### Volume per atom, Debye temperature, shear modulus and longitudinal speed of sound of crystals that contain aluminium

For 10 crystals that contain aluminium I ran rigid-ion Morse calculations in LAMMPS 22 Jul 2025 to get the volume per atom, Debye temperature, shear modulus and longitudinal speed of sound. The values are in the table.

```
crystal	structure	volume per atom (Å³)	elastic Debye temperature (K)	shear modulus (GPa)	longitudinal speed of sound (km/s)
AlFe3O6	R3	9.2	758.02	120.12	8.74
ScAl3O6	R-3	9.2	837.76	111.20	10.03
ScAlO3	cubic perovskite	10.0	805.33	109.83	9.12
MgScZnAl3O8	R3m	10.0	695.75	82.24	8.76
Ti2AlCuO6	R3	9.5	635.93	80.57	7.74
MgAl2O4	spinel	9.4	746.74	80.00	9.39
Al2GeO5	Pnma	10.6	662.51	77.50	8.13
MgSc3ZnAlO8	R3m	11.3	646.46	75.52	8.31
BaZrAl2O6	P2_1/c	13.3	544.39	71.35	7.12
Sr3Al2O6	I4/mmm	13.1	390.09	35.81	5.93
```

The volume per atom and the shear modulus tend to move in opposite directions in this table, although a few rows break the pattern. One exception is ScAlO3: its volume per atom is larger than that of MgAl2O4 (10.0 Å³ against 9.4 Å³), yet its shear modulus is higher (109.83 GPa against 80.00 GPa).